# Formation energy, lattice parameter a and density for a set of crystals of space group Pm-3m that contain nitrogen

The following table contains calculated values of the formation energy, lattice parameter a and density for 14 crystals of space group Pm-3m that contain nitrogen. The calculations were carried out in the unnamed plane-wave code with PBE.

| crystal | formation energy (eV/atom) | a (Å) | density (g/cm³) |
|---|---|---|---|
| Hf3InN4 | -1.0325 | 4.61 | 11.98 |
| ScHf3N4 | -1.7691 | 4.53 | 11.34 |
| ZrIn3N4 | -0.0415 | 4.72 | 7.75 |
| Mn3GaN | -0.3091 | 3.77 | 7.71 |
| Zr3InN4 | -1.0930 | 4.64 | 7.37 |
| Zr4CN3 | -1.5606 | 4.62 | 7.04 |
| Zr4C3N | -1.1682 | 4.68 | 6.72 |
| Sc3HfN4 | -1.9140 | 4.51 | 6.68 |
| V3InN4 | -0.3181 | 4.32 | 6.66 |
| Cr3InN4 | 0.0388 | 4.35 | 6.61 |
| Ti3InN4 | -0.9468 | 4.38 | 6.21 |
| LaSc3N4 | -1.4497 | 4.77 | 5.04 |
| Sc4CN3 | -1.4574 | 4.55 | 4.11 |
| Sc4C3N | -0.6076 | 4.64 | 3.82 |

Of the crystals listed, LaSc3N4 has the largest lattice parameter a, at 4.77 Å, and Mn3GaN the smallest, at 3.77 Å. The values of the lattice parameter a and of the formation energy show no evident relation to each other in this table. Along Ti3InN4 4.38 Å, Zr3InN4 4.64 Å, Hf3InN4 4.61 Å, where only one element moves down its group, the lattice parameter a does not follow a single direction. Zr4CN3 and Sc4C3N have nearly the same lattice parameter a (4.62 Å and 4.64 Å), but clearly different values of the formation energy (-1.5606 eV/atom and -0.6076 eV/atom). A mean lattice parameter a of 4.67 Å is found for the 4 crystals that contain zirconium, compared with 4.44 Å for the rest.